**Outward shift of the neighbours and maximum shift of a host atom of indium vacancies**

The outward shift of the neighbours and maximum shift of a host atom of 11 indium vacancies were calculated with MACE-MPA-0, using MACE, and are given in the table.

| crystal | crystal structure | defect | mean outward shift of neighbours (Å) | max. shift of a host atom (Å) |
|---|---|---|---|---|
| AlGaInSb3 | Imm2 | In vacancy, cell of 29 atoms | -0.384 | 0.4 |
| MgIn2O4 | spinel | In vacancy, cell of 27 atoms | 0.215 | 0.3 |
| AlGa3In2As6 | Pm | In vacancy (site 1 of 2), cell of 23 atoms | -0.356 | 0.4 |
| GaInP2 | P-4m2 | In vacancy, cell of 31 atoms | -0.204 | 0.2 |
| ScAlIn2O6 | R3 | In vacancy (site 2 of 2), cell of 39 atoms | 0.172 | 0.2 |
| Ga3InN4 | Amm2 | In vacancy, −0.5% biaxial strain in the (010) plane, cell of 31 atoms | -0.033 | 0.1 |
| Zn2InCuSe4 | I-42m | In vacancy, cell of 31 atoms | -0.138 | 0.1 |
| MnIn2FeO6 | P-6m2 | In vacancy, cell of 29 atoms | 0.339 | 0.4 |
| Y2GaInN4 | P-42m | In vacancy, cell of 31 atoms | 0.368 | 0.4 |
| In2AsP | Cm | In vacancy (site 5 of 6), cell of 23 atoms | -0.239 | 0.4 |
| Sc2InN3 | I4/mmm | In vacancy, cell of 29 atoms | 0.147 | 0.2 |

The In vacancy in Y2GaInN4 has the largest outward shift of the neighbours at 0.368 Å. The In vacancy in AlGaInSb3 has the smallest outward shift of the neighbours at -0.384 Å. Between maximum shift of a host atom and outward shift of the neighbours the table shows no evident link. Mean outward shift of the neighbours: 0.242 Å for the 3 crystals that contain oxygen, -0.105 Å for the others.